Below are density and density of states near the Fermi level of 17 crystals that contain scandium. The values come from r2SCAN+rVV10 calculations run in VASP 6.6.1. Atomic masses were taken from the formulas. They are not calculation output.

```
crystal,mean atomic mass (u),density (g/cm³),DOS within 0.2 eV of the Fermi level (states/eV per atom)
ScPt (CsCl type),120.02,11.314,0.55
Sc2TlBi3 (P-6m2),153.54,8.480,0.67
ScHfSb (P4/nmm),115.07,8.426,0.76
ScHfSn (P4/nmm),114.05,8.195,0.56
ScBi (rock salt),126.97,7.815,0.16
Sc2AlBi3 (P-6m2),123.97,7.565,0.28
ScRuGe (P-62m),72.89,7.525,0.27
ScRhGe (P-62m),73.50,7.456,0.36
ScNiGe (P-62m),58.76,6.392,0.56
ScTe (NiAs type),86.28,5.627,0.75
ScSb (rock salt),83.36,5.471,0.15
Sc2GeTe4 (R3m),96.13,5.429,0.19
Sc2GeTe4 (R-3m),96.13,5.121,0.74
ScAs (rock salt),59.94,4.875,0.11
ScP (rock salt),37.97,3.372,0.10
ScBP2 (P-3m1),29.43,3.248,0.24
Mg2Sc6O (Fm-3m),37.15,2.966,0.93
```

Density of states near the Fermi level ranges from 0.10 states/eV per atom for ScP to 0.93 states/eV per atom for Mg2Sc6O. Within these crystals, density says little about density of states near the Fermi level. Density of states near the Fermi level climbs steadily along the series ScP 0.10 states/eV per atom, ScAs 0.11 states/eV per atom, ScSb 0.15 states/eV per atom, ScBi 0.16 states/eV per atom.